### Crystals that contain lead: density and elastic constant C12

This table holds calculated density and elastic constant C12 for 12 crystals that contain lead. The method is PBEsol, and the program is Quantum ESPRESSO. The mean atomic mass is not a calculated result. It follows from the formula.

| crystal | structure | density (g/cm³) | C12 (GPa) | mean atomic mass (u) |
|---|---|---|---|---|
| TlPbBr3 | cubic perovskite | 5.47 | 6.0 | 130.26 |
| Zn3PbTe4 | P-43m | 5.91 | 36.5 | 114.22 |
| LaPb3 | Cu3Au type | 10.87 | 44.9 | 190.13 |
| BaPbO3 | cubic perovskite | 8.30 | 58.4 | 78.51 |
| HfPbO3 | cubic perovskite | 10.40 | 91.0 | 86.74 |
| YPd2Pb | Heusler | 10.85 | 101.6 | 127.24 |
| LaAlPbO4 | I4mm | 8.10 | 103.2 | 62.44 |
| Au3Pb | Cu3Au type | 16.99 | 107.0 | 199.53 |
| BaGe2PbO6 | Fm-3m | 8.32 | 117.4 | 58.58 |
| Ni3Pb | Cu3Au type | 12.12 | 134.6 | 95.82 |
| Pd3Pb | Cu3Au type | 13.30 | 134.9 | 131.62 |
| Pt3Pb | Cu3Au type | 19.63 | 180.7 | 198.11 |

The highest elastic constant C12 belongs to Pt3Pb (180.7 GPa), the lowest to TlPbBr3 (6.0 GPa). Crystals with a higher elastic constant C12 mostly have a higher density as well. Against this tendency, the elastic constant C12 of LaAlPbO4 exceeds that of LaPb3 (103.2 GPa against 44.9 GPa), while its density is lower: 8.10 g/cm³ against 10.87 g/cm³. BaGe2PbO6 and YPd2Pb are another exception. BaGe2PbO6 has the higher elastic constant C12 (117.4 GPa against 101.6 GPa), yet its density is lower than that of YPd2Pb (8.32 g/cm³ against 10.85 g/cm³).